For this report I calculated the minimum direct gap and electron affinity of 13 films that contain copper with HSEsol, using VASP, and the results are collected in the table. The atomic positions and cell shapes come from a relaxation that I had done before with PBEsol.

```json
[
  {"crystal": "InCuSe2(110)", "crystal structure": "I-42d", "film": "6.1 Å", "minimum direct gap (eV)": 1.83, "electron affinity (eV)": 4.45},
  {"crystal": "GaCuO2(11-20)", "crystal structure": "P6_3/mmc", "film": "4.5 Å", "minimum direct gap (eV)": 2.02, "electron affinity (eV)": 3.64},
  {"crystal": "AlGaCu2O4(001)", "crystal structure": "Pnnm", "film": "4.4 Å", "minimum direct gap (eV)": 2.28, "electron affinity (eV)": 3.32},
  {"crystal": "ScCuS2(11-20)", "crystal structure": "P3m1", "film": "9.3 Å", "minimum direct gap (eV)": 2.16, "electron affinity (eV)": 3.53},
  {"crystal": "YCuSO(11-20)", "crystal structure": "R3m", "film": "9.5 Å", "minimum direct gap (eV)": 2.74, "electron affinity (eV)": 2.18},
  {"crystal": "LuCuS2(11-20)", "crystal structure": "P3m1", "film": "7.6 Å", "minimum direct gap (eV)": 2.86, "electron affinity (eV)": 2.74},
  {"crystal": "Cu2O(111)", "crystal structure": "Pn-3m", "film": "12.2 Å", "minimum direct gap (eV)": 1.85, "electron affinity (eV)": 3.90},
  {"crystal": "LiCuBr2(100)", "crystal structure": "Pmn2_1", "film": "8.0 Å", "minimum direct gap (eV)": 3.70, "electron affinity (eV)": 2.71},
  {"crystal": "TlCuSe2(110)", "crystal structure": "I-42d", "film": "4.1 Å", "minimum direct gap (eV)": 0.90, "electron affinity (eV)": 4.53},
  {"crystal": "Li9CuO5(311)", "crystal structure": "–", "film": "14 Å, Cu at the surface", "minimum direct gap (eV)": 3.49, "electron affinity (eV)": 1.02},
  {"crystal": "CuAgO(100)", "crystal structure": "P4_322", "film": "8.8 Å", "minimum direct gap (eV)": 0.67, "electron affinity (eV)": 5.56},
  {"crystal": "LuCuIN(11-20)", "crystal structure": "P3m1", "film": "3.7 Å", "minimum direct gap (eV)": 2.79, "electron affinity (eV)": 2.21},
  {"crystal": "Sc2AlCu3O6(11-20)", "crystal structure": "–", "film": "10 Å, Al at the surface", "minimum direct gap (eV)": 3.61, "electron affinity (eV)": 2.46}
]
```

The electron affinity ranges from 1.02 eV for Li9CuO5(311) to 5.56 eV for CuAgO(100). Crystals with a larger minimum direct gap mostly have a smaller electron affinity, though this is a tendency and not a strict rule. For LiCuBr2(100) and YCuSO(11-20), the relation is reversed. The minimum direct gap of LiCuBr2(100) is larger (3.70 eV against 2.74 eV), but its electron affinity is larger (2.71 eV against 2.18 eV).